### Results for crystals that contain tin: maximum zone-centre phonon frequency without LO shift, volume per atom and density

Entries: 17 crystals that contain tin. Columns: maximum zone-centre phonon frequency without LO shift, volume per atom and density, as calculated with SevenNet-0 in SevenNet. Unlike the other columns, the mean atomic mass needs no calculation: the formula fixes it.

| crystal | structure | mean atomic mass (u) | max. phonon at Γ, no LO shift (cm⁻¹) | volume per atom (Å³) | density (g/cm³) |
|---|---|---|---|---|---|
| Ni4CuSn5 | P4/m | 89.2 | 139 | 17.0 | 8.72 |
| Sn3Te2S | P-3m1 | 107.2 | 185 | 30.0 | 5.93 |
| V2GeSn | R3m | 73.3 | 244 | 19.4 | 6.26 |
| Mg2SiSnSb4 | I-4 | 85.3 | 280 | 33.6 | 4.21 |
| Mg2HgSn2S5 | I4/mmm | 64.7 | 302 | 21.8 | 4.93 |
| Cu2GeSnO6 | R3 | 41.4 | 569 | 11.2 | 6.15 |
| NiSnBi2O6 | R3 | 69.1 | 583 | 13.6 | 8.43 |
| Hf2SnO6 | Immm | 63.5 | 644 | 11.1 | 9.47 |
| ScSn2BiO6 | Imm2 | 58.7 | 663 | 15.6 | 6.24 |
| SrSn2PbO6 | P4mm | 62.8 | 678 | 14.1 | 7.40 |
| SnO2 | Pbcn | 50.2 | 691 | 12.4 | 6.74 |
| HfSn3O8 | Cmmm | 55.2 | 715 | 12.6 | 7.25 |
| SrAl2SnO6 | I-42m | 35.6 | 725 | 10.7 | 5.54 |
| ZrTiSn2O6 | P4/mmm | 47.3 | 733 | 13.6 | 5.75 |
| Mg2HfSnO6 | P4/mmm | 44.2 | 840 | 13.2 | 5.54 |
| Sc2Sn2O7 | C2/m | 39.9 | 914 | 14.9 | 4.44 |
| SnC2O6 | C2 | 26.5 | 1092 | 10.4 | 4.23 |

The maximum zone-centre phonon frequency without LO shift spans 139 cm⁻¹ (Ni4CuSn5) to 1092 cm⁻¹ (SnC2O6). The maximum zone-centre phonon frequency without LO shift tends to fall as the mean atomic mass rises, with some exceptions. Not every pair follows this. For SrSn2PbO6 the mean atomic mass is 62.8 u, for Cu2GeSnO6 it is 41.4 u, yet the maximum zone-centre phonon frequency without LO shift of SrSn2PbO6, at 678 cm⁻¹, is higher than the 569 cm⁻¹ of Cu2GeSnO6. Crystals that contain oxygen, 12 in all, show a mean maximum zone-centre phonon frequency without LO shift of 737 cm⁻¹. For the others the mean is 230 cm⁻¹.